**The lattice parameter a and density of crystals of space group Pa-3**

This table brings together 9 crystals of space group Pa-3 and their lattice parameter a and density. The numbers come from optB88-vdW calculations run in CP2K. The mean atomic mass is included for reference and follows from the formula alone.

| crystal | a (Å) | mean atomic mass (u) | density (g/cm³) |
|---|---|---|---|
| PdSb2 | 6.660 | 116.65 | 7.87 |
| TaSe2 | 6.418 | 112.96 | 8.51 |
| HfSe2 | 6.614 | 112.14 | 7.72 |
| GaSb2 | 6.985 | 104.41 | 6.10 |
| PtS2 | 5.937 | 86.40 | 8.23 |
| RuSe2 | 6.054 | 86.34 | 7.75 |
| PtP2 | 5.786 | 85.68 | 8.81 |
| CdS2 | 6.404 | 58.84 | 4.46 |
| PdP2 | 5.804 | 56.12 | 5.72 |

Looking down the lattice parameter a column, the largest value belongs to GaSb2 (6.985 Å) and the smallest to PtP2 (5.786 Å). As a rule of thumb, the lattice parameter a tends to be larger where the mean atomic mass is higher. There are exceptions. TaSe2 goes against this: its mean atomic mass is higher than that of GaSb2 (112.96 u against 104.41 u), yet its lattice parameter a is smaller (6.418 Å against 6.985 Å).